## Computed values for point defects in crystals that contain cobalt: distance to the site's neighbours, density of states near the Fermi level and maximum atomic spin moment

For 10 point defects in crystals that contain cobalt we have calculated the distance to the site's neighbours, density of states near the Fermi level and maximum atomic spin moment with LDA, using the unnamed code, and the results are collected in the following table.

```
crystal   crystal structure                                                               defect  mean distance to neighbours (Å)  DOS within 0.4 eV of the Fermi level (states/eV per atom)  max. spin moment of an atom (μB)
Co2Ni2Pd               I4mm                                           Pt-doped, cell of 25 atoms                           2.5683                                                      1.198                             1.736
FeCo2Pt                C2/m                                                             5.56% Ni                           2.5449                                                      1.188                             2.406
MnGaCo2             Heusler                                           Pb-doped, cell of 32 atoms                           2.5303                                                      0.677                             2.687
Co3Pd                  Pmm2                                                             16.7% Cu                           2.5278                                                      1.048                             1.701
CoNiCu2                P4mm  Au-doped, −3.6% biaxial strain in the (001) plane, cell of 36 atoms                           2.5162                                                      0.832                             1.494
Fe3CoB2                Fmm2                    16.7% Mn, +1.6% biaxial strain in the (010) plane                           2.4358                                                      0.943                             1.625
Co2B                 I4/mcm                                           Al-doped, cell of 24 atoms                           2.2262                                                      1.129                             0.852
GdCo3B2              P6/mmm                                                              8.33% C                           1.9752                                                      0.521                             6.875
CoO                    R-3m                                           Ga-doped, cell of 28 atoms                           1.9696                                                      0.801                             2.147
FeCoO4                    –                                     V-doped, sheet, cell of 36 atoms                           1.8837                                                      0.661                             1.725
```

The distance to the site's neighbours tends to follow the density of states near the Fermi level. Crystals whose density of states near the Fermi level is higher mostly show a larger distance to the site's neighbours, though not in every case. The tendency does not hold for Al-doped Co2B and Pb-doped MnGaCo2. Here the crystal with the higher density of states near the Fermi level, Al-doped Co2B (1.129 states/eV per atom against 0.677 states/eV per atom), has the smaller distance to the site's neighbours: 2.2262 Å against 2.5303 Å. The density of states near the Fermi level spans a range from 0.521 states/eV per atom for GdCo3B2 with 8.33% C up to 1.198 states/eV per atom for Pt-doped Co2Ni2Pd.